# Mean nearest-neighbour distance and density of crystals of space group Pm

The table we put together listed the mean nearest-neighbour distance and density of 10 crystals of space group Pm, all calculated with r2SCAN in VASP.

```
crystal       mean nearest-neighbour distance (Å)  density (g/cm³)
Si3C3N8                                     1.547              3.3
ZnSnO2                                      2.056              5.9
Ti4Nb2C3N3                                  2.145              6.1
Ga2InBAs4                                   2.300              5.4
Pd5Pt3Si8                                   2.430              9.3
AlIn5As5N                                   2.458              5.5
SiGe2Sn                                     2.458              4.9
Hg4SeS3                                     2.582              7.5
Al2GaInSb3As                                2.598              4.9
LaBrCl2                                     2.988              4.2
```

Looking down the mean nearest-neighbour distance column, LaBrCl2 came out on top with 2.988 Å, while Si3C3N8 was at the other end with 1.547 Å. Put side by side, mean nearest-neighbour distance and density showed no clear relation for these crystals.